Poisson's ratio, elastic constant C13, volume per atom and transverse speed of sound for a set of crystals of four elements

In this exercise we examine 8 crystals of four elements. The table reports their Poisson's ratio, elastic constant C13, volume per atom and transverse speed of sound, each calculated with SevenNet-0 as implemented in SevenNet.

| crystal | structure | Poisson's ratio | C13 (GPa) | volume per atom (Å³) | transverse speed of sound (km/s) |
|---|---|---|---|---|---|
| TiNi8Si6Ge | R3 | 0.433 | 146 | 11.84 | 1.9 |
| NbCo3Rh3W | P-4m2 | 0.391 | 186 | 13.48 | 2.1 |
| ZrVCN | R3m | 0.383 | 181 | 10.76 | 3.1 |
| Al2SnPbO6 | R3 | 0.297 | 64 | 11.26 | 3.1 |
| KLaSn2O6 | P4/mmm | 0.273 | 87 | 13.85 | 3.5 |
| Sr2HfSnO6 | P4/m | 0.257 | 95 | 13.89 | 3.5 |
| SiGeSn2O8 | I-4m2 | 0.315 | 130 | 11.51 | 3.7 |
| Ba3Ti2SnO9 | P-3m1 | 0.248 | 88 | 13.63 | 3.9 |

Of the crystals in the table, NbCo3Rh3W has the highest elastic constant C13, at 186 GPa, and Al2SnPbO6 the lowest, at 64 GPa. A general tendency may be observed here: the higher the elastic constant C13, the higher, as a rule, the Poisson's ratio. One exception is Sr2HfSnO6. Its elastic constant C13 of 95 GPa exceeds the 64 GPa of Al2SnPbO6, while its Poisson's ratio, at 0.257, is lower than that of Al2SnPbO6, at 0.297.